This table summarises the volume per atom, density of states near the Fermi level and formation energy of 7 crystals of four elements. The values are not measured but were calculated with rev-vdW-DF2 in VASP 6.6.1. Unlike the other quantities, the mean atomic mass is not calculated but derived from the chemical formula.

```
crystal    structure  volume per atom (Å³)  DOS within 0.2 eV of the Fermi level (states/eV per atom)  formation energy (eV/atom)  mean atomic mass (u)
ScAuAsCl        P3m1                  24.9                                                       0.84                     −0.7138                 88.07
GaInBiCl        P3m1                  30.0                                                       0.34                     −0.2812                107.24
YNbTe2Se2      P-6m2                  27.1                                                       0.99                     −0.7968                 99.16
TaReTeS3        P3m1                  19.6                                                       0.70                     −0.6673                 98.49
MnInPCl          R3m                  20.0                                                       0.64                     −0.4008                 59.05
SnPbPF          Amm2                  23.2                                                       0.24                     −0.6732                 93.97
TiSi2SnC2       P3m1                  14.4                                                       0.44                      0.0949                 41.13
```

The volume per atom ranges from 14.4 Å³ for TiSi2SnC2 to 30.0 Å³ for GaInBiCl. The mean atomic mass and the volume per atom rise together in most cases, though not in every pair of crystals. TaReTeS3 departs from this trend. Its mean atomic mass is higher than that of ScAuAsCl (98.49 u against 88.07 u), yet its volume per atom is smaller (19.6 Å³ against 24.9 Å³). With a mean atomic mass of 99.16 u, YNbTe2Se2 closely matches TaReTeS3 (98.49 u), but the volume per atom of YNbTe2Se2, 27.1 Å³, is clearly distinct from the 19.6 Å³ of TaReTeS3. Calculations such as these do not indicate whether all of the crystals can be made. Certain of them exist solely on paper.